Electron affinity and minimum direct gap of films with (010) faces

Here we look at 13 films with (010) faces. Their electron affinity and minimum direct gap were calculated in VASP with r2SCAN, and the table below shows the results. Before these calculations, all structures were relaxed with a different method, PBEsol.

```
crystal           crystal structure    film  electron affinity (eV)  minimum direct gap (eV)
BaSnS2(010)                  P2_1/c   6.0 Å                     1.7                     2.33
YSc3InN5(010)                  Imm2   4.6 Å                     2.3                     1.50
Y2Sc3N5(010)                   Immm   9.3 Å                     2.9                     0.52
LiC(010)                       Immm   9.6 Å                     3.1                     3.39
Mg2ZnHg2Te5(010)                 Cm   4.5 Å                     3.3                     2.29
ZnCd3Te4(010)                    Cm  11.3 Å                     3.5                     2.10
Sr2ZnWO6(010)                P2_1/c   8.4 Å                     3.5                     2.57
BiSbTe4(010)                   C2/m   4.6 Å                     3.5                     0.56
GeSnN2(010)                    Ima2  11.5 Å                     3.8                     1.27
MgZn3O4(010)                     Cm   8.1 Å                     3.9                     2.18
Ga3AsP2(010)                   Imm2  17.5 Å                     4.2                     1.85
TiO2(010)                      Pnma   7.5 Å                     4.4                     3.76
Ca2ZrSnS6(010)               P2_1/c   3.5 Å                     4.4                     1.37
```

The minimum direct gap is largest for TiO2(010), at 3.76 eV, and smallest for Y2Sc3N5(010), at 0.52 eV. The minimum direct gap and the electron affinity do not appear to be related in any clear way for these crystals.

Compare BaSnS2(010) and Mg2ZnHg2Te5(010): their minimum direct gap is almost the same (2.33 eV and 2.29 eV), but their electron affinity clearly differs, 1.7 eV against 3.3 eV. A mean minimum direct gap of 1.10 eV is found for the 3 crystals that contain nitrogen, against 2.24 eV for all the others.